# Results for crystals of space group P2_1/c: band gaps

In the table below are the band gaps of 12 crystals of space group P2_1/c. These values were not taken from elsewhere but calculated by us with revTPSS in VASP 6.6.1. The geometries entering these calculations come from an earlier relaxation with PBEsol. Unlike the other columns, the mean atomic mass was not calculated but taken from the formula of each crystal.

```
crystal   band gap (eV)  mean atomic mass (u)
La2YScO6            4.4                  50.8
YScAl2O6            3.3                  28.4
SiGeO4              3.2                  27.5
YTaO4               2.9                  55.6
SnSiO4              2.3                  35.1
OsSbS               1.2                 114.7
RuSbS               1.0                  85.0
IrAs2               0.9                 114.0
FeSbS               0.7                  69.9
CdP4                0.3                  47.3
IrBi2               0.0                 203.4
CdSb4               0.0                 119.9
```

If we group together the 5 crystals that contain oxygen, their mean band gap comes to 3.2 eV, while the other crystals average 0.6 eV. Looking across the table, the mean atomic mass and the band gap mostly move in opposite directions, so that a higher mean atomic mass usually comes with a smaller band gap. Against this trend, OsSbS combines a higher mean atomic mass than CdP4 (114.7 u versus 47.3 u) with a band gap that is larger (1.2 eV versus 0.3 eV).